Crystals of space group Fm-3m that contain bromine compared by density, lattice parameter a and formation energy

Below are 7 crystals of space group Fm-3m that contain bromine with their density, lattice parameter a and formation energy, as calculated using UPET with PET-OMat-S+D3(BJ).

| crystal | density (g/cm³) | a (Å) | formation energy (eV/atom) |
|---|---|---|---|
| Cs2SnBr6 | 4.405 | 10.9213 | −1.564 |
| K2SnBr6 | 3.803 | 10.5706 | −1.476 |
| Rb2SnBr6 | 4.163 | 10.7055 | −1.514 |
| Cs2InAgBr6 | 4.777 | 11.0404 | −1.417 |
| Cs2GePbBr6 | 4.525 | 11.4589 | −1.463 |
| Ag2SnBr6 | 5.124 | 10.1799 | −0.482 |
| Cs2CaZnBr6 | 4.285 | 10.9658 | −1.859 |

By and large, density increases along with formation energy across these crystals. One exception: K2SnBr6 has the higher formation energy (−1.476 eV/atom against −1.564 eV/atom for Cs2SnBr6), yet its density (3.803 g/cm³) is lower than that of Cs2SnBr6 (4.405 g/cm³).